# Calculated lattice thermal conductivity at 300 K, transverse speed of sound and entropy at 298 K of crystals of space group P3m1 that contain antimony

Here we collect calculated lattice thermal conductivity at 300 K, transverse speed of sound and entropy at 298 K for 6 crystals of space group P3m1 that contain antimony. The calculations used PET-OMAD-S and were run in UPET 0.3.1.

| crystal | lattice thermal conductivity at 300 K (W/(m K)) | transverse speed of sound (km/s) | entropy at 298 K (J/(K·mol of atoms)) |
|---|---|---|---|
| InAlSb2 | 11 | 2.093 | 39.34 |
| GaB2Sb3 | 26 | 2.555 | 27.64 |
| AlIn2Sb3 | 10 | 2.122 | 40.39 |
| Ga3SbP2 | 17 | 2.722 | 31.26 |
| GaAlSb2 | 26 | 2.319 | 36.70 |
| Al2GaSb3 | 33 | 2.437 | 35.17 |

Of all the crystals listed, AlIn2Sb3 has the highest entropy at 298 K, at 40.39 J/(K·mol of atoms). The lowest value belongs to GaB2Sb3, at 27.64 J/(K·mol of atoms). The transverse speed of sound and the entropy at 298 K tend to move in opposite directions here: a higher transverse speed of sound usually comes with a lower entropy at 298 K. AlIn2Sb3 and InAlSb2 go against this trend. AlIn2Sb3 has the higher transverse speed of sound of the two (2.122 km/s against 2.093 km/s), yet its entropy at 298 K (40.39 J/(K·mol of atoms)) is higher than that of InAlSb2 (39.34 J/(K·mol of atoms)).